### Results for crystals of four elements: formation energy, mean nearest-neighbour distance and density

For 15 crystals of four elements, the formation energy, mean nearest-neighbour distance and density come from calculations with PBE in VASP. The table collects them. The formula alone gives the mean atomic mass. No calculation was needed for it.

```
crystal	structure	mean atomic mass (u)	formation energy (eV/atom)	mean nearest-neighbour distance (Å)	density (g/cm³)
Sr2Ta2GaIr4	C2/m	152.9	-0.47	2.672	11.4
La2AlGaSe6	R3	84.8	-1.22	2.472	4.4
SrScCuS3	Cmcm	48.7	-1.61	2.475	4.0
HfTi2NbN4	Pmm2	52.9	-1.56	2.148	8.4
TiNbAl2Ru4	P4/mmm	74.9	-0.71	2.652	8.6
HfMoPbO6	F-43m	64.2	-2.27	2.043	7.5
ScGeSbTe4	Cmme	107.1	-0.38	2.974	5.8
SrSc2PbO6	R32	48.1	-2.54	2.112	5.9
CoNi6PtSi4	Pm	59.9	-0.54	2.324	8.6
Si5GeP7N	Pm	31.7	-0.20	2.120	2.5
NiPdPt2Ge4	Pm	105.7	-0.43	2.471	10.9
Sc3GaInN5	R3m	38.9	-1.04	2.242	5.6
ZnIn2GeO6	R-3	46.4	-1.47	1.993	6.6
ZnCdBi4O12	Pm	67.0	-0.80	2.133	7.7
Li4GaTl3Se8	R3m	83.9	-0.64	2.510	5.1
```

Crystals with a higher mean atomic mass mostly have a larger mean nearest-neighbour distance as well. HfMoPbO6 and Sc3GaInN5 break the tendency. With 64.2 u, HfMoPbO6 has a higher mean atomic mass than Sc3GaInN5, which has 38.9 u. Yet the mean nearest-neighbour distance of HfMoPbO6, 2.043 Å, is smaller than that of Sc3GaInN5, 2.242 Å. Likewise, ZnCdBi4O12 and SrScCuS3 run against the tendency. For ZnCdBi4O12, the mean atomic mass is 67.0 u and the mean nearest-neighbour distance is 2.133 Å. For SrScCuS3, the values are 48.7 u and 2.475 Å. So ZnCdBi4O12 has the higher mean atomic mass but the smaller mean nearest-neighbour distance. Of all crystals in the table, ScGeSbTe4 has the largest mean nearest-neighbour distance and ZnIn2GeO6 the smallest.